The table collects r2SCAN results from the unnamed code for the formation energy and effective electron mass of 9 crystals that contain lanthanum.

| crystal | structure | formation energy (eV/atom) | electron mass (mₑ) |
|---|---|---|---|
| La2TaSbO8 | Cm | -3.044 | 1.45 |
| LaY3Al4O12 | Im-3m | -3.544 | 0.50 |
| La2PbO4 | Cmcm | -2.838 | 0.65 |
| LaGaO3 | R-3c | -2.966 | 0.48 |
| SrLa4PbO8 | Amm2 | -3.122 | 1.50 |
| LaTiNO2 | Pmma | -2.969 | 0.51 |
| CsLaZrHfO6 | Amm2 | -3.449 | 0.72 |
| Sr2LaRuO6 | R-3 | -2.625 | 0.89 |
| LaSbO4 | Cmc2_1 | -2.568 | 0.56 |

With -2.568 eV/atom, LaSbO4 tops the table in formation energy, and LaY3Al4O12 comes last with -3.544 eV/atom. No consistent trend links the formation energy to the effective electron mass among the crystals listed.